## Calculated outward shift of the neighbours, maximum shift of a host atom and defect formation energy for oxygen vacancies

The table below lists 14 oxygen vacancies with their outward shift of the neighbours, maximum shift of a host atom and defect formation energy, all of them calculated with PBE in Quantum ESPRESSO 7.5.

```
crystal    crystal structure                                                                              defect  mean outward shift of neighbours (Å)  max. shift of a host atom (Å)  defect formation energy (eV)
KNb2CuO6                 R32                                           O vacancy (3-fold site), cell of 39 atoms                                  -0.2                           0.83                           4.4
HfWO4                 P4/mmm                                                         O vacancy, cell of 23 atoms                                  -0.1                           0.55                           3.0
BaSnO3                  Cmmm  O vacancy (site 2 of 2), −1.2% biaxial strain in the (110) plane, cell of 29 atoms                                  -0.1                           0.16                           3.6
In2CdO4               spinel                                                         O vacancy, cell of 27 atoms                                  -0.1                           0.35                           3.5
HfO2                P4_2/nmc                  O vacancy, +1% biaxial strain in the (001) plane, cell of 23 atoms                                  -0.1                           0.08                           0.9
TiO                    P-62m                                                         O vacancy, cell of 35 atoms                                   0.0                           0.06                           0.0
GeSn3O8                 Cmmm                                           O vacancy (site 1 of 3), cell of 23 atoms                                   0.0                           0.42                           3.7
ScNbO4                Pmc2_1                                           O vacancy (site 4 of 4), cell of 23 atoms                                   0.0                           0.15                           4.9
Rb2Hf2O5              P4/mmm                                           O vacancy (6-fold site), cell of 35 atoms                                   0.0                           0.06                           6.3
KLaTi2O6                Amm2                                           O vacancy (site 2 of 4), cell of 29 atoms                                   0.0                           0.21                           4.5
ScTaO4                  Cmmm                                 O vacancy (next to 2 Sc and 1 Ta), cell of 23 atoms                                   0.1                           0.16                           6.5
Ta3NbO10                  Pm                                          O vacancy (site 2 of 10), cell of 27 atoms                                   0.1                           0.29                           5.5
CaV2O6                  C2/m                                           O vacancy (site 1 of 3), cell of 26 atoms                                   0.1                           0.25                           4.2
LiAlAs2O7                 C2                           O vacancy (next to 1 Al, 1 As and 1 Li), cell of 32 atoms                                   0.2                           0.71                           2.1
```

Knowing the defect formation energy of a crystal here doesn't tell you much about its maximum shift of a host atom, since the two aren't related in any obvious way.

These are neutral defects, and each energy is for atoms exchanged with the pure elements.